For 6 point defects in crystals that contain manganese, the density of states near the Fermi level, maximum atomic spin moment, change in volume per atom and distance to the site's neighbours were computed with HSE06. The program used was the unnamed code. The table summarises the results.

```
crystal  crystal structure                      defect  DOS within 0.4 eV of the Fermi level (states/eV per atom)  max. spin moment of an atom (μB)  change in volume (%)  mean distance to neighbours (Å)
MnNi3           Cu3Au type  Pt-doped, cell of 32 atoms                                                       0.37                             3.973                  1.71                           2.5967
MnB2                P6/mmm   S-doped, cell of 24 atoms                                                       0.20                             3.981                 12.31                           1.9088
MnRu2Sb            Heusler  Co-doped, cell of 32 atoms                                                       0.37                             4.148                 -0.44                           2.6678
MnFe2O4             spinel  Pt-doped, cell of 28 atoms                                                       0.01                             4.317                  0.79                           2.0115
MnPt3           Cu3Au type                    11.1% Co                                                       0.50                             4.355                 -0.35                           2.7478
MnPd             CsCl type  Cr-doped, cell of 32 atoms                                                       0.37                             4.526                  0.01                           2.7498
```

Of the crystals in the table, Cr-doped MnPd has the largest distance to the site's neighbours, 2.7498 Å, and S-doped MnB2 has the smallest, 1.9088 Å. Broadly speaking, the distance to the site's neighbours increases with the density of states near the Fermi level in this set, so that a higher density of states near the Fermi level generally means a larger distance to the site's neighbours. The trend does not hold for S-doped MnB2 and Pt-doped MnFe2O4. Although the density of states near the Fermi level of S-doped MnB2 is higher (0.20 states/eV per atom compared with 0.01 states/eV per atom), its distance to the site's neighbours of 1.9088 Å is smaller than the 2.0115 Å of Pt-doped MnFe2O4.